All values in the following table come from PBE calculations in VASP 6.6.1 and give the distance to the site's neighbours and change in volume per atom of 12 point defects in crystals that contain bromine.

<table>
<tr><th>crystal</th><th>crystal structure</th><th>defect</th><th>mean distance to neighbours (Å)</th><th>change in volume (%)</th></tr>
<tr><td>GdBrO</td><td>P4/nmm</td><td>Cl-doped, cell of 24 atoms</td><td>3.799</td><td>−0.3</td></tr>
<tr><td>K5Br2Cl3</td><td>C2/m</td><td>16.7% S</td><td>3.278</td><td>0.8</td></tr>
<tr><td>RbPb2PBr2</td><td>P-6m2</td><td>S-doped, cell of 24 atoms</td><td>3.084</td><td>0.8</td></tr>
<tr><td>AlCuAsBr</td><td>I2_12_12_1</td><td>12.5% Pb, −1.6% biaxial strain in the (001) plane</td><td>3.040</td><td>7.6</td></tr>
<tr><td>Na6BrCl5</td><td>Cmmm</td><td>Cd-doped, cell of 24 atoms</td><td>2.992</td><td>2.3</td></tr>
<tr><td>Y2CdP2Br2</td><td>R3m</td><td>25% Se</td><td>2.858</td><td>−2.8</td></tr>
<tr><td>WSBr</td><td>F-43m</td><td>12.5% Te</td><td>2.817</td><td>1.3</td></tr>
<tr><td>Cs3Sb2Br9</td><td>P-3m1</td><td>16.7% Mg</td><td>2.751</td><td>−2.4</td></tr>
<tr><td>Cs2ZnBr4</td><td>Pnma</td><td>Te-doped, cell of 28 atoms</td><td>2.587</td><td>1.2</td></tr>
<tr><td>Cu6As2P3Br3</td><td>R3</td><td>Si-doped, cell of 28 atoms</td><td>2.380</td><td>0.7</td></tr>
<tr><td>BeBr2</td><td>P3_121</td><td>B-doped, cell of 27 atoms</td><td>2.308</td><td>1.5</td></tr>
<tr><td>YBe2BrN2</td><td>P-6m2</td><td>Se-doped, cell of 24 atoms</td><td>2.257</td><td>−1.1</td></tr>
</table>

No clear trend links the distance to the site's neighbours to the change in volume per atom in the data shown here.